## Crystals that contain rhodium, with calculated density of states near the Fermi level and mean nearest-neighbour distance

Listed here are 8 crystals that contain rhodium together with their density of states near the Fermi level and mean nearest-neighbour distance. The values were computed with HISS in the unnamed code.

```
crystal     structure  DOS within 0.2 eV of the Fermi level (states/eV per atom)  mean nearest-neighbour distance (Å)
Cr3Rh           Pm-3n                                                       0.73                               2.3506
Al2RhIr       Heusler                                                       0.18                               2.5687
Cu2Rh       CdI2 type                                                       0.32                               2.5693
CuRh2          I4/mmm                                                       0.78                               2.6142
PtRh2            Immm                                                       1.02                               2.6768
Pt2Rh          I4/mmm                                                       0.86                               2.6950
NbRh3      Cu3Au type                                                       0.32                               2.7109
In2Rh    antifluorite                                                       0.40                               2.7246
```

No clear connection between the density of states near the Fermi level and the mean nearest-neighbour distance is apparent in these data. The mean nearest-neighbour distance ranges from 2.3506 Å for Cr3Rh to 2.7246 Å for In2Rh.